## Gap between filled and empty levels and maximum atomic spin moment for a set of point defects in crystals that contain strontium

For 7 point defects in crystals that contain strontium, we collect here the gap between filled and empty levels and maximum atomic spin moment as obtained from r2SCAN calculations carried out in VASP.

| crystal | crystal structure | defect | gap between filled and empty levels (eV) | max. spin moment of an atom (μB) |
|---|---|---|---|---|
| Sr2GaSbO6 | I4/m | Sb vacancy, cell of 39 atoms | 0.00 | 0.62 |
| Sr2SnS4 | Ama2 | Sr vacancy (8-fold site), cell of 27 atoms | 0.00 | 0.17 |
| Sr2MgWO6 | I4/m | Mg vacancy, cell of 39 atoms | 0.00 | 0.17 |
| SrCa4S5 | R-3m | As-doped, cell of 30 atoms | 0.29 | 0.34 |
| SrSnO3 | Imma | 2.78% P | 1.00 | 0.36 |
| SrWO4 | I4_1/a | 12.5% N | 1.11 | 0.53 |
| Sr3P2O8 | R-3m | 12.5% F | 1.77 | 0.29 |

Within this table, the maximum atomic spin moment and the gap between filled and empty levels show no clear relation to each other.